The following table contains the minimum direct gap, effective hole mass and lattice parameter a of 7 crystals of space group R-3 that contain oxygen. None of the values are measured. They were obtained from calculations with vdW-DF-cx in SIESTA.

| crystal | minimum direct gap (eV) | hole mass (mₑ) | a (Å) |
|---|---|---|---|
| Sr2TaBiO6 | 2.416 | 0.5 | 6.031 |
| TaSn2BiO6 | 2.054 | 0.6 | 6.185 |
| TaPb2BiO6 | 1.955 | 1.6 | 6.128 |
| LiNbO3 | 3.850 | 1.8 | 5.212 |
| LiVO3 | 2.614 | 1.9 | 4.909 |
| SiSn3O8 | 0.822 | 2.1 | 6.985 |
| LiBiO3 | 1.019 | 3.3 | 5.537 |

Crystals with a larger minimum direct gap tend to have a smaller lattice parameter a, although the relation is not strict. Not every pair follows this rule. With 2.054 eV against 1.019 eV, TaSn2BiO6 has a larger minimum direct gap than LiBiO3, but its lattice parameter a is larger: 6.185 Å compared with 5.537 Å. Of all the entries, LiVO3 shows the smallest lattice parameter a and SiSn3O8 the largest, with values of 4.909 Å and 6.985 Å respectively.